For a first look at phosphorus-doped crystals, the table shows the gap between filled and empty levels and maximum atomic spin moment of 6 of them, as calculated with PBE in GPAW. The crystal structures themselves come from an earlier relaxation with PBEsol, a separate method.

| crystal | crystal structure | defect | gap between filled and empty levels (eV) | max. spin moment of an atom (μB) |
|---|---|---|---|---|
| LiC | Immm | P-doped, cell of 32 atoms | 0.000 | 0.12 |
| SnS2 | Fd-3m | P-doped, cell of 24 atoms | 0.016 | 0.22 |
| MgTa2O6 | Pmn2_1 | P-doped, cell of 36 atoms | 0.415 | 0.23 |
| Cs3AlO3 | P2_1/c | P-doped, cell of 28 atoms | 0.542 | 0.26 |
| SiO2 | P4_2/mnm | P-doped, cell of 24 atoms | 0.837 | 0.34 |
| Si3GeO8 | Cmmm | P-doped, cell of 24 atoms | 0.841 | 0.35 |

The maximum atomic spin moment runs from 0.12 μB for P-doped LiC up to 0.35 μB for P-doped Si3GeO8. Every crystal has the same rank in gap between filled and empty levels as in maximum atomic spin moment.